# Calculated maximum shift of a host atom, outward shift of the neighbours, defect formation energy and density of states near the Fermi level of point defects in crystals that contain molybdenum

In what follows, 7 point defects in crystals that contain molybdenum are compared by their maximum shift of a host atom, outward shift of the neighbours, defect formation energy and density of states near the Fermi level, all calculated with PBEsol in VASP 6.6.1.

```
crystal    crystal structure                                                     defect  max. shift of a host atom (Å)  mean outward shift of neighbours (Å)  defect formation energy (eV)  DOS within 0.4 eV of the Fermi level (states/eV per atom)
MoS3                    Imma           Mo-on-S antisite (2-fold site), cell of 32 atoms                            0.8                                  0.01                          2.50                                                       0.54
Al2Mo3C               P4_132                               Al vacancy, cell of 23 atoms                            0.5                                 -0.04                          0.96                                                       0.57
WMoN2                   P3m1                               Mo vacancy, cell of 35 atoms                            0.2                                  0.05                          1.93                                                       0.54
W3Mo2Si10               C2/m  Si vacancy (next to 1 Mo, 5 Si and 4 W), cell of 29 atoms                            0.1                                 -0.03                          3.11                                                       0.34
Mo5As4                  I4/m                               As vacancy, cell of 26 atoms                            0.1                                  0.02                          2.38                                                       0.58
MoP                 P6_3/mmc           P-on-Mo antisite (site 2 of 2), cell of 32 atoms                            0.1                                 -0.01                          4.99                                                       0.43
Nb3MoN4                P-6m2                 N vacancy (next to 6 Nb), cell of 31 atoms                            0.0                                 -0.01                          3.11                                                       0.43
```

A higher defect formation energy is, for the most part, accompanied by a lower density of states near the Fermi level. Against this tendency, the P-on-Mo antisite in MoP has a higher defect formation energy than the Si vacancy in W3Mo2Si10 (4.99 eV against 3.11 eV) but a higher density of states near the Fermi level (0.43 states/eV per atom against 0.34 states/eV per atom). Between the Al vacancy in Al2Mo3C and the P-on-Mo antisite in MoP lies the full spread in defect formation energy, from 0.96 eV to 4.99 eV. All defects considered here are neutral, with energies given for atoms exchanged with the pure elements.